Volume per atom and Fermi velocity of crystals that contain carbon

The table below lists volume per atom and Fermi velocity for 17 crystals that contain carbon, calculated with PBE in SIESTA. Volumes from PBE tend to be slightly larger than measured ones. The densities are therefore slightly too low.

```
crystal  structure  volume per atom (Å³)  mean Fermi velocity (×10⁵ m/s)
SiC        WC type                 9.318                            10.9
TaNbC2      P4/mmm                11.276                             8.5
HfNbCN      P4/mmm                11.655                             8.1
GePb2C         R3m                26.934                             7.3
TiTaCN         R3m                10.540                             6.5
Ti2CN         R-3m                 9.935                             5.9
MoC        WC type                10.422                             5.5
Sc2CN       P4/mmm                12.173                             5.2
NbWC           R3m                13.363                             4.9
HfNbSiC     P4/mmm                15.113                             4.9
TaVC2         R-3m                10.208                             4.8
WSiC2         P3m1                11.816                             4.6
MoSiC         I4mm                11.933                             4.6
CrMoC         P3m1                11.259                             4.2
YPdC2         Amm2                13.832                             3.5
Ti2C          R-3m                13.304                             2.8
TaVCN           Cm                10.213                             2.5
```

Of all entries, GePb2C shows the largest volume per atom and SiC the smallest: 26.934 Å³ against 9.318 Å³. Knowing Fermi velocity gives no clear indication of volume per atom for these crystals.